# Calculated lattice parameter a, bulk modulus and Poisson's ratio for crystals of space group I4mm that contain nitrogen

The table below lists the lattice parameter a, bulk modulus and Poisson's ratio of 9 crystals of space group I4mm that contain nitrogen. All values were calculated with PET-OMAD-S in UPET 0.3.1.

```
crystal      a (Å)  bulk modulus (GPa)  Poisson's ratio
Hf2TiNb2N5  3.1036               274.4            0.270
Ti2NbCN2    3.0305               268.0            0.245
Hf2NbCN2    3.1753               260.8            0.249
Zr3Hf3WN7   3.1771               260.7            0.290
Zr2NbCN2    3.2022               247.3            0.253
Zr2Hf2TiN5  3.1644               246.6            0.256
ZrHfAlN3    3.1167               240.6            0.222
ZrHf2C2N    3.2453               234.2            0.217
YScInN3     3.3102               169.8            0.245
```

Of the crystals listed, YScInN3 has the largest lattice parameter a, at 3.3102 Å, and Ti2NbCN2 has the smallest lattice parameter a, at 3.0305 Å. As a rule, crystals with a higher bulk modulus have a smaller lattice parameter a, though the tendency is not strict. Zr3Hf3WN7 and ZrHfAlN3 show an exception. The bulk modulus is higher for Zr3Hf3WN7 (260.7 GPa, against 240.6 GPa for ZrHfAlN3), yet the lattice parameter a of Zr3Hf3WN7 is larger: 3.1771 Å against 3.1167 Å. The series Ti2NbCN2 3.0305 Å, Zr2NbCN2 3.2022 Å, Hf2NbCN2 3.1753 Å replaces one element by the next member of its group at each step. The lattice parameter a does not move the same way throughout. Whether all of these crystals can be prepared is not something these calculations can answer. Some are known only from calculations.